**Results: volume per atom and band gap for crystals that contain potassium**

Below are the volume per atom and band gap for 18 crystals that contain potassium. All values are my own calculations, done with PBE in VASP.

| crystal | structure | volume per atom (Å³) | band gap (eV) |
|---|---|---|---|
| KTi2BiSe6 | P4/mmm | 25.713 | 0.00 |
| K4AgAuBiSb | Cm | 35.879 | 1.05 |
| K5NaSe3 | P-62m | 37.706 | 1.17 |
| KMgAs | P4/nmm | 27.473 | 1.12 |
| KSbO3 | R-3 | 16.103 | 2.63 |
| CsRb2KI2Br2 | I-4m2 | 49.351 | 3.81 |
| K4SeS4 | P-43m | 31.459 | 1.40 |
| CsK3Cd2Hg2Sb4 | P2/m | 37.872 | 0.00 |
| K2ZrB2O6 | R-3m | 13.424 | 3.53 |
| K2NaNb3S9 | P3m1 | 23.946 | 0.51 |
| K3NaAu8 | P3m1 | 22.980 | 0.00 |
| KLiO | half-Heusler | 16.783 | 2.32 |
| KHf2FeO6 | Amm2 | 14.029 | 0.49 |
| K3BiS4 | Cmc2_1 | 31.275 | 1.18 |
| KHf2AlS5O | Amm2 | 22.922 | 1.07 |
| KC8 | Fddd | 12.817 | 0.00 |
| Rb3K3Ag2O2 | P4mm | 33.968 | 0.15 |
| KMgZn3AsO3 | Amm2 | 17.340 | 0.44 |

- Set side by side, the band gaps and volumes per atom of these crystals show no clear pattern.
- Averaged over the 7 crystals that contain oxygen, the volume per atom is 19.224 Å³. For the rest it is 30.588 Å³.
- CsRb2KI2Br2 has the largest volume per atom in the table, 49.351 Å³, and KC8 has the smallest volume per atom, 12.817 Å³.

The band gaps are PBE values, and these are usually smaller than measured ones. I keep in mind that calculations like these say nothing about whether each crystal can be made, and some exist only on paper.